**Mean nearest-neighbour distance and density of crystals of space group Imm2 that contain nitrogen**

Collected here are 15 crystals of space group Imm2 that contain nitrogen together with their mean nearest-neighbour distance and density, as calculated in the unnamed code with PBE.

```
crystal	mean nearest-neighbour distance (Å)	density (g/cm³)
TiSnP2N6	1.7241	3.804
Ge2N2O	1.8090	4.407
Zr3Si3N8	1.8095	4.676
Hf2N2O	1.9893	6.503
Al3AsN2	2.0073	3.706
Ti4MoCN4	2.1251	6.030
Ti4TaCN4	2.1350	7.346
NbVN2	2.1375	7.239
ZrNb2Ru2N5	2.1616	8.583
YScAlN3	2.1676	4.775
ScGaInN3	2.1818	6.535
TiNb3N4	2.2023	7.448
ZrHfNbN3	2.2369	9.671
ZrHf2C2N	2.3102	10.797
YInN2	2.3550	6.871
```

The mean nearest-neighbour distance and the density largely go together: a larger mean nearest-neighbour distance usually comes with a higher density. Not every pair fits, however. Compared with ZrNb2Ru2N5, YInN2 has the larger mean nearest-neighbour distance, 2.3550 Å against 2.1616 Å, and still its density of 6.871 g/cm³ is lower than the 8.583 g/cm³ of ZrNb2Ru2N5.

The 3 crystals that contain hafnium have a mean density of 8.990 g/cm³, against 5.952 g/cm³ for the others. Of the crystals in the table, ZrHf2C2N has the highest density, at 10.797 g/cm³, while Al3AsN2 has the lowest, at 3.706 g/cm³. ZrNb2Ru2N5 and YScAlN3 have nearly the same mean nearest-neighbour distance, 2.1616 Å and 2.1676 Å, but clearly different densities, 8.583 g/cm³ and 4.775 g/cm³.